Table of band gaps for crystals that contain caesium

We computed the band gaps of 13 crystals that contain caesium at the G0W0@PBE level in VASP, and the table gathers the values. Before the calculations reported here, each structure was relaxed with PBE. The mean atomic mass listed alongside is simply derived from each formula.

| crystal | structure | band gap (eV) | mean atomic mass (u) |
|---|---|---|---|
| CsAlTeSe | Fmmm | 3.421 | 92 |
| Cs2LiYCl6 | Fm-3m | 7.818 | 57 |
| CsNaF2 | R-3m | 8.623 | 48 |
| CsPbBr3 | Amm2 | 2.855 | 116 |
| CsRbHfF6 | P3m1 | 10.299 | 57 |
| Cs4HI2F | Cmmm | 4.903 | 101 |
| CsAuSe | Cmcm | 3.036 | 136 |
| CsSnBr3 | cubic perovskite | 1.385 | 98 |
| Cs2SnCl6 | Fm-3m | 5.256 | 66 |
| Cs2RbInF6 | Fm-3m | 8.600 | 58 |
| Cs3Br2Cl | P-6m2 | 6.818 | 99 |
| CsHf2InO6 | P4/mmm | 0.581 | 70 |
| Cs2CaHgF6 | Fm-3m | 6.168 | 62 |

Looking at the band gap, the largest value belongs to CsRbHfF6 (10.299 eV) and the smallest to CsHf2InO6 (0.581 eV). The band gap and the mean atomic mass largely run against each other here: a larger band gap usually comes with a lower mean atomic mass. One exception is given by Cs4HI2F and CsHf2InO6: the band gap is larger for Cs4HI2F (4.903 eV) than for CsHf2InO6 (0.581 eV), while the mean atomic mass is higher for Cs4HI2F (101 u) than for CsHf2InO6 (70 u). The 5 crystals that contain fluorine have a mean band gap of 7.719 eV, compared with 3.896 eV for the rest.